## Point defects in crystals that contain silicon: maximum shift of a host atom, outward shift of the neighbours and defect formation energy

The following table gives calculated values of maximum shift of a host atom, outward shift of the neighbours and defect formation energy for 11 point defects in crystals that contain silicon. All values were obtained with r2SCAN in VASP.

```json
[
  {"crystal": "Si3Ge2", "crystal structure": "R3m", "defect": "Ge vacancy (site 3 of 4), cell of 29 atoms", "max. shift of a host atom (Å)": 0.2, "mean outward shift of neighbours (Å)": -0.189, "defect formation energy (eV)": 3.830},
  {"crystal": "Si11Sn", "crystal structure": "Cm", "defect": "Sn-on-Si antisite (site 7 of 11), cell of 36 atoms", "max. shift of a host atom (Å)": 0.2, "mean outward shift of neighbours (Å)": 0.160, "defect formation energy (eV)": -1.360},
  {"crystal": "SiGe", "crystal structure": "C2/m", "defect": "Ge-on-Si antisite (site 3 of 3), cell of 36 atoms", "max. shift of a host atom (Å)": 0.0, "mean outward shift of neighbours (Å)": 0.038, "defect formation energy (eV)": 0.024},
  {"crystal": "Si7Ge2C3", "crystal structure": "Cm", "defect": "C vacancy (site 2 of 3), cell of 35 atoms", "max. shift of a host atom (Å)": 0.5, "mean outward shift of neighbours (Å)": -0.081, "defect formation energy (eV)": 0.773},
  {"crystal": "TiNbMoSi6", "crystal structure": "P2", "defect": "Nb vacancy, cell of 35 atoms", "max. shift of a host atom (Å)": 0.2, "mean outward shift of neighbours (Å)": -0.071, "defect formation energy (eV)": 3.968},
  {"crystal": "Si6GeC5", "crystal structure": "Pmm2", "defect": "Ge-on-C antisite (site 3 of 3), cell of 48 atoms", "max. shift of a host atom (Å)": 0.3, "mean outward shift of neighbours (Å)": 0.283, "defect formation energy (eV)": 3.261},
  {"crystal": "Co4Si3Ge", "crystal structure": "R3", "defect": "Ge-on-Si antisite, cell of 32 atoms", "max. shift of a host atom (Å)": 0.0, "mean outward shift of neighbours (Å)": 0.025, "defect formation energy (eV)": 0.967},
  {"crystal": "Ti4Si7Ge", "crystal structure": "C2", "defect": "Ge-on-Si antisite (site 4 of 5), cell of 24 atoms", "max. shift of a host atom (Å)": 0.0, "mean outward shift of neighbours (Å)": 0.025, "defect formation energy (eV)": 0.320},
  {"crystal": "Si4Ge5Sn", "crystal structure": "Cm", "defect": "Sn-on-Si antisite (site 4 of 4), cell of 30 atoms", "max. shift of a host atom (Å)": 0.2, "mean outward shift of neighbours (Å)": 0.173, "defect formation energy (eV)": 0.223},
  {"crystal": "Si3Ge3N8", "crystal structure": "P3", "defect": "N vacancy (site 6 of 8), cell of 27 atoms", "max. shift of a host atom (Å)": 0.1, "mean outward shift of neighbours (Å)": -0.060, "defect formation energy (eV)": 6.412},
  {"crystal": "SiGeN2O", "crystal structure": "Cc", "defect": "Si-on-Ge antisite, cell of 30 atoms", "max. shift of a host atom (Å)": 0.2, "mean outward shift of neighbours (Å)": -0.100, "defect formation energy (eV)": -2.898}
]
```

At the extremes of the table are the N vacancy in Si3Ge3N8, whose defect formation energy of 6.412 eV is the highest defect formation energy listed, and the Si-on-Ge antisite in SiGeN2O, whose defect formation energy of -2.898 eV is the lowest defect formation energy. The defect formation energy and the outward shift of the neighbours show no discernible correlation here.

Defect energies are reported for neutral defects, with atoms exchanged against the pure elements.